**Substitution energy and density of states near the Fermi level of point defects in crystals that contain molybdenum**

Below are the substitution energy and density of states near the Fermi level of 13 point defects in crystals that contain molybdenum. None of these numbers are measured. They come from PBEsol calculations done in VASP 6.6.1.

| crystal | crystal structure | defect | substitution energy (eV) | DOS within 0.4 eV of the Fermi level (states/eV per atom) |
|---|---|---|---|---|
| NbMoB4 | Pmmm | Cl-doped, cell of 24 atoms | 6.66 | 0.39 |
| MoN | P6_3mc | Sb-doped, cell of 32 atoms | 5.63 | 0.48 |
| WMoC | I-4m2 | Si-doped, cell of 30 atoms | 3.77 | 0.45 |
| NbMo2CN2 | P-6m2 | P-doped, cell of 24 atoms | 0.96 | 0.31 |
| NbMoCN | P3m1 | B-doped, cell of 36 atoms | 0.60 | 0.34 |
| Al10WMo | P312 | Zn-doped, cell of 48 atoms | 0.37 | 0.19 |
| Ti3MoCN3 | Amm2 | W-doped, cell of 32 atoms | 0.30 | 0.36 |
| WMoN2 | P6_3/mmc | O-doped, cell of 32 atoms | -0.01 | 0.40 |
| TiMo3 | Pm-3n | Ta-doped, cell of 32 atoms | -0.06 | 0.90 |
| TaMoN | P4/nmm | Nb-doped, cell of 24 atoms | -0.10 | 0.29 |
| WMo7 | Im-3m | Hf-doped, cell of 32 atoms | -0.54 | 0.61 |
| TiMoC2 | R-3m | V-doped, cell of 28 atoms | -0.87 | 0.36 |
| TiMo3CN3 | P3m1 | O-doped, cell of 32 atoms | -1.40 | 0.36 |

Comparing the substitution energy with the density of states near the Fermi level across the table, no obvious trend shows up. The highest density of states near the Fermi level in the table belongs to Ta-doped TiMo3 (0.90 states/eV per atom), and the lowest to Zn-doped Al10WMo (0.19 states/eV per atom). The energies given are for neutral defects, taking the pure elements as the source and sink of atoms.